## Crystals of space group R-3c: volume per atom, lattice parameter c and band gap

This table holds calculated volume per atom, lattice parameter c and band gap for 14 crystals of space group R-3c. The method was SCAN, and the program VASP 6.6.1.

```
crystal,volume per atom (Å³),c (Å),band gap (eV)
ZrCdS3,22.452,17.52,1.360
ZrHgS3,22.618,17.83,0.934
MnCO3,10.137,15.46,2.863
MgCO3,9.144,14.82,5.757
YAlO3,10.039,12.61,5.665
ZnCO3,9.257,14.84,4.352
LaScO3,13.288,13.86,4.663
Ga2O3,9.676,13.47,3.400
In2O3,12.739,14.58,1.715
Cs6Br4O,42.955,17.46,2.242
GaF3,11.371,13.13,6.061
LiNbO3,10.809,13.78,2.798
LaLuO3,14.702,14.39,4.477
Al2O3,8.440,12.96,7.191
```

The largest volume per atom in the table is that of Cs6Br4O, at 42.955 Å³, and the smallest is that of Al2O3, at 8.440 Å³. In general, the band gap is smaller where the volume per atom is larger. An exception is found in GaF3 and ZnCO3: the volume per atom of GaF3 is larger (11.371 Å³ against 9.257 Å³), but its band gap of 6.061 eV is larger than the 4.352 eV of ZnCO3. Along Al2O3 8.440 Å³, Ga2O3 9.676 Å³, In2O3 12.739 Å³, where a single element moves down its group, the volume per atom increases from each member to the next.